The formation energy, effective hole mass and effective electron mass shown here were obtained from LDA calculations in SIESTA 5.4.2 for 6 crystals that contain silicon.

| crystal | formation energy (eV/atom) | hole mass (mₑ) | electron mass (mₑ) |
|---|---|---|---|
| NaSiGeN3 (Cm) | -1.08 | 1.570 | 0.42 |
| SiSnC2 (P-6m2) | 1.18 | 0.523 | 0.26 |
| ZnSiN2 (R3m) | -0.97 | 0.666 | 0.45 |
| SiC (P3m1) | 0.46 | 0.591 | 0.35 |
| HfSiC2 (P6_3mc) | -0.07 | 0.330 | 0.29 |
| ZrSiC2 (Cm) | -0.13 | 0.742 | 2.38 |

SiSnC2 came out with the highest formation energy, 1.18 eV/atom, and NaSiGeN3 with the lowest formation energy, -1.08 eV/atom. I found that a higher formation energy usually went together with a smaller effective hole mass. This did not hold for SiSnC2 and HfSiC2. The formation energy of SiSnC2 was higher, 1.18 eV/atom against -0.07 eV/atom, yet its effective hole mass was larger, 0.523 mₑ against 0.330 mₑ.